Sheets that contain bismuth and their mean nearest-neighbour distance and band gap

Below you will find 8 sheets that contain bismuth. Their mean nearest-neighbour distance and band gap were computed with AM05 in SIESTA 5.4.2.

```json
[
  {"crystal": "GeBiSbSe4", "mean nearest-neighbour distance (Å)": 2.810, "band gap (eV)": 0.0},
  {"crystal": "GeBiSbS4", "mean nearest-neighbour distance (Å)": 2.686, "band gap (eV)": 0.0},
  {"crystal": "AgBiSb2Se6", "mean nearest-neighbour distance (Å)": 2.635, "band gap (eV)": 0.3},
  {"crystal": "GeBiSbTe4", "mean nearest-neighbour distance (Å)": 2.996, "band gap (eV)": 0.4},
  {"crystal": "AgBiAs2Se6", "mean nearest-neighbour distance (Å)": 2.477, "band gap (eV)": 0.5},
  {"crystal": "Ga2BiSbTe6", "mean nearest-neighbour distance (Å)": 2.777, "band gap (eV)": 0.7},
  {"crystal": "Bi3SbTe6", "mean nearest-neighbour distance (Å)": 3.068, "band gap (eV)": 0.9},
  {"crystal": "AgBiP2Se6", "mean nearest-neighbour distance (Å)": 2.358, "band gap (eV)": 1.4}
]
```

The mean band gap is 0.1 eV for the 3 crystals that contain germanium and 0.8 eV for all others. In this table there is no clear relation between mean nearest-neighbour distance and band gap.